**Point defects in crystals that contain gallium: outward shift of the neighbours, defect formation energy and maximum shift of a host atom**

So what's in the table: 14 point defects in crystals that contain gallium, with outward shift of the neighbours, defect formation energy and maximum shift of a host atom for each, worked out using SevenNet-0 in SevenNet.

```
crystal     crystal structure                                                                       defect  mean outward shift of neighbours (Å)  defect formation energy (eV)  max. shift of a host atom (Å)
MgZnGa4O8               F-43m                                          Zn-on-Ga antisite, cell of 28 atoms                                 0.080                         2.570                            0.1
GaInAs2                   R3m                                          As-on-In antisite, cell of 28 atoms                                -0.090                         0.963                            0.1
Ga2AsP                   P3m1                             As-on-P antisite (site 3 of 3), cell of 36 atoms                                 0.070                         0.048                            0.1
AlGa2Bi3                 P3m1                            Bi-on-Ga antisite (site 2 of 2), cell of 24 atoms                                 0.241                         0.357                            0.3
Ga2SbAs                 P-4m2                                                 Sb vacancy, cell of 31 atoms                                -0.525                         1.804                            0.7
AlGa2As3                   Cm                                   Ga vacancy (site 4 of 4), cell of 23 atoms                                -0.249                         2.186                            0.3
GaAlAs2                  P2/m                                          As-on-Ga antisite, cell of 32 atoms                                 0.085                         0.788                            0.1
GaSe                        –                                          Se vacancy, sheet, cell of 35 atoms                                -0.183                         2.022                            0.2
GaInSbP                  Pmm2  P-on-In antisite, −1.6% biaxial strain in the (001) plane, cell of 32 atoms                                -0.227                         0.895                            0.3
AlGa2PN2                 P3m1                                   Ga vacancy (site 2 of 4), cell of 35 atoms                                 0.193                         1.893                            0.2
Al2GaInO6                  R3                                          In-on-Ga antisite, cell of 40 atoms                                 0.113                         1.116                            0.1
SrGa2                  P6/mmm                                                 Sr vacancy, cell of 23 atoms                                 0.023                         2.286                            0.1
Mg2Al3GaO8               R-3m                                          Al-on-Mg antisite, cell of 28 atoms                                -0.116                         1.392                            0.2
ZnGaTlO4                  R3m                                   O vacancy (next to 1 Zn), cell of 27 atoms                                 0.200                         2.421                            0.6
```

Sorting by defect formation energy doesn't put maximum shift of a host atom in any recognisable order here. The Zn-on-Ga antisite in MgZnGa4O8 has the highest defect formation energy here, 2.570 eV. At the other end is the As-on-P antisite in Ga2AsP, with 0.048 eV. These are neutral defects, and any atom added or removed is exchanged with its pure element.